**A table of outward shift of the neighbours and maximum shift of a host atom for point defects in crystals that contain indium**

The table lists the outward shift of the neighbours and maximum shift of a host atom of 13 point defects in crystals that contain indium. All values were calculated with PBEsol in VASP.

```
crystal       crystal structure                                                                                       defect  mean outward shift of neighbours (Å)  max. shift of a host atom (Å)
GaIn2P3                    P3m1  In-on-P antisite (next to 4 In), +0.5% biaxial strain in the (0001) plane, cell of 24 atoms                                  0.18                            0.3
Sc2InN3                  I4/mmm                                                                 Sc vacancy, cell of 29 atoms                                  0.17                            0.2
Al2In4Sb3As3               P3m1                                            Sb-on-In antisite (site 1 of 4), cell of 36 atoms                                  0.12                            0.1
Al5InN6                    P2/m                                                   Al vacancy (site 3 of 3), cell of 23 atoms                                  0.09                            0.1
Al2GaInO6                    R3                                            Ga-on-Al antisite (site 2 of 2), cell of 40 atoms                                  0.05                            0.1
ScInN2                     P3m1  N vacancy (next to 1 In and 3 Sc), −1% biaxial strain in the (0001) plane, cell of 35 atoms                                 −0.03                            0.2
Mg10InAs                   Amm2                                                   Mg vacancy (site 3 of 7), cell of 35 atoms                                 −0.05                            0.2
In4AsP3                    R-3m                                             P-on-In antisite (next to 6 P), cell of 32 atoms                                 −0.12                            0.4
GaIn3Sb3As                 Pmm2                                                                 Ga vacancy, cell of 31 atoms                                 −0.20                            0.4
GaIn3Te4                   Pmmm                                                   Te vacancy (site 3 of 3), cell of 31 atoms                                 −0.24                            1.5
InTe                  rock salt                                                                 Te vacancy, cell of 31 atoms                                 −0.27                            1.4
AlInSbP                    P3m1                                                                 Al vacancy, cell of 35 atoms                                 −0.38                            0.4
Al4InSb5                    R3m                                                   Sb vacancy (site 3 of 5), cell of 29 atoms                                 −0.67                            2.8
```

On the whole, the outward shift of the neighbours drops as the maximum shift of a host atom rises, though not in every case. The In-on-P antisite in GaIn2P3 and the Ga-on-Al antisite in Al2GaInO6 are an exception. The In-on-P antisite in GaIn2P3 has a larger maximum shift of a host atom than the Ga-on-Al antisite in Al2GaInO6 (0.3 Å and 0.1 Å), but a larger outward shift of the neighbours (0.18 Å and 0.05 Å). Here is a further case. The Al vacancy in Al5InN6 has a maximum shift of a host atom of 0.1 Å and an outward shift of the neighbours of 0.09 Å. The Sc vacancy in Sc2InN3 has a larger maximum shift of a host atom of 0.2 Å, yet its outward shift of the neighbours is larger, at 0.17 Å. The outward shift of the neighbours is largest for the In-on-P antisite in GaIn2P3 (0.18 Å) and smallest for the Sb vacancy in Al4InSb5 (−0.67 Å). In the table, 4 crystals contain antimony. Their mean outward shift of the neighbours is −0.28 Å, compared with −0.02 Å for the rest.